We tabulate the transverse speed of sound, Poisson's ratio and formation energy for 17 crystals of space group Imm2. Every entry was calculated. The method is PET-MAD-S 1.6, and the program is UPET 0.3.1.

| crystal | transverse speed of sound (km/s) | Poisson's ratio | formation energy (eV/atom) |
|---|---|---|---|
| Au3Sn | 0.86 | 0.4420 | 0.021 |
| Mg3CdHgSe5 | 1.87 | 0.3442 | -1.081 |
| ZnHg2Te2Se | 1.53 | 0.3326 | -0.365 |
| Mg3Te2Se | 2.02 | 0.3320 | -1.201 |
| MgZn2SeS2 | 2.68 | 0.3128 | -1.162 |
| In3Sb2As | 1.95 | 0.3009 | -0.271 |
| Zn5SeS4 | 2.76 | 0.2993 | -0.989 |
| Al5Sb4P | 2.80 | 0.2635 | -0.321 |
| Al2GaSb2As | 2.64 | 0.2602 | -0.324 |
| Al6InAs6P | 3.16 | 0.2600 | -0.588 |
| Si4GePb | 2.93 | 0.2596 | 0.213 |
| Al2Ga2InAs5 | 2.78 | 0.2576 | -0.488 |
| Al4GaAs2P3 | 3.69 | 0.2488 | -0.643 |
| BaGe6N8 | 3.71 | 0.2446 | -0.388 |
| TiSi4C5 | 6.21 | 0.2411 | -0.281 |
| Zr4NbC3N2 | 4.75 | 0.2263 | -1.371 |
| Al3B2As3P2 | 4.17 | 0.2229 | -0.251 |

The highest Poisson's ratio belongs to Au3Sn, with 0.4420. The lowest belongs to Al3B2As3P2, with 0.2229. Crystals with a higher transverse speed of sound mostly have a lower Poisson's ratio. This is a tendency, not a strict rule. Compare Zn5SeS4 with Al2GaSb2As. The transverse speed of sound is higher for Zn5SeS4, at 2.76 km/s against 2.64 km/s. The Poisson's ratio of Zn5SeS4, 0.2993, is nevertheless higher than that of Al2GaSb2As, 0.2602. Compare also Al6InAs6P with Al2Ga2InAs5. The transverse speed of sound is higher for Al6InAs6P, at 3.16 km/s against 2.78 km/s. The Poisson's ratio does not follow. For Al6InAs6P it is 0.2600, and for Al2Ga2InAs5 it is 0.2576, so it is higher for Al6InAs6P. The mean Poisson's ratio is 0.3242 for the 5 crystals that contain selenium. It is 0.2690 for the others.